### Table of mean nearest-neighbour distance and lattice thermal conductivity at 300 K for crystals of space group P6_3/mmc

The table covers 12 crystals of space group P6_3/mmc. Their mean nearest-neighbour distance and lattice thermal conductivity at 300 K were obtained from calculations with PET-OMat-S+D3(BJ) in UPET. The mean atomic mass follows directly from the composition and is not a calculated quantity.

| crystal | mean nearest-neighbour distance (Å) | mean atomic mass (u) | lattice thermal conductivity at 300 K (W/(m K)) |
|---|---|---|---|
| AlAgO2 | 1.969 | 42 | 44 |
| WSe2 | 2.535 | 114 | 34 |
| NaBeAs | 2.485 | 36 | 12 |
| CoAgO2 | 1.959 | 50 | 75 |
| NaBeP | 2.398 | 21 | 17 |
| NaNbS2 | 2.564 | 45 | 14 |
| MoN2 | 1.615 | 41 | 162 |
| MoSe2 | 2.526 | 85 | 30 |
| InAgO2 | 2.112 | 64 | 16 |
| WS2 | 2.407 | 83 | 127 |
| MoS2 | 2.397 | 53 | 61 |
| NaBeBi | 2.747 | 80 | 5 |

A higher lattice thermal conductivity at 300 K mostly goes with a smaller mean nearest-neighbour distance. Compare WSe2 and InAgO2: lattice thermal conductivity at 300 K 34 W/(m K) and 16 W/(m K), mean nearest-neighbour distance 2.535 Å and 2.112 Å. Despite the higher lattice thermal conductivity at 300 K, WSe2 has the larger mean nearest-neighbour distance.